**Calculated maximum atomic spin moment and density of states near the Fermi level for films with (11-20) faces**

The table below lists 8 films with (11-20) faces with their maximum atomic spin moment and density of states near the Fermi level. All of these values come from PBE calculations run in Quantum ESPRESSO. The geometry of each crystal comes from an earlier relaxation with PBEsol.

```
crystal          crystal structure                    film  max. spin moment of an atom (μB)  DOS within 0.2 eV of the Fermi level (states/eV per atom)
MnCdSeS(11-20)                 R3m                   7.6 Å                               4.1                                                       0.15
Ti3Cr2N5(11-20)                  –  7 Å, Cr at the surface                               1.4                                                       0.37
CrB2(11-20)                 P6/mmm                   7.4 Å                               0.6                                                       0.59
TiN(11-20)                       –  7 Å, Ti at the surface                               0.2                                                       0.60
FeNiAs2(11-20)                   –  7 Å, Fe at the surface                               1.6                                                       0.76
AlCoNi(11-20)                 P3m1                   6.5 Å                               1.5                                                       1.07
CoCu(11-20)                WC type                   7.4 Å                               1.8                                                       1.10
FeCoNi(11-20)                 P3m1                   6.1 Å                               2.9                                                       1.19
```

If you scan the maximum atomic spin moment column, the top value belongs to MnCdSeS(11-20) with 4.1 μB and the bottom value to TiN(11-20) with 0.2 μB. Knowing the maximum atomic spin moment of a crystal here doesn't let you guess its density of states near the Fermi level. There is no clear pattern between them.